Volume per atom and minimum direct gap of crystals of two elements from calculation

The volume per atom and minimum direct gap in this table belong to 6 crystals of two elements and result from calculations with r2SCAN+D3(BJ)-ATM in the unnamed code. The formula alone fixes the mean atomic mass, so this column does not come from the calculations.

| crystal | mean atomic mass (u) | volume per atom (Å³) | minimum direct gap (eV) |
|---|---|---|---|
| NbN (I4_1md) | 53.46 | 10.80 | 0.85 |
| ZrO2 (P2_1/c) | 41.07 | 11.72 | 4.21 |
| HgO (P3_221) | 108.29 | 16.44 | 1.81 |
| BaO2 (I4/mmm) | 56.44 | 16.45 | 2.70 |
| GaSe (P6_3mc) | 74.35 | 24.75 | 1.49 |
| In2O3 (Pbcn) | 55.53 | 12.27 | 1.62 |

- In general, a larger volume per atom goes with a higher mean atomic mass in this table.
- ZrO2 and NbN go against the tendency. The volume per atom of ZrO2 is larger (11.72 Å³, compared with 10.80 Å³), and still its mean atomic mass is lower: 41.07 u compared with 53.46 u.
- Compare HgO with BaO2. Their volumes per atom almost match, at 16.44 Å³ and 16.45 Å³, while their mean atomic masses differ clearly, at 108.29 u and 56.44 u.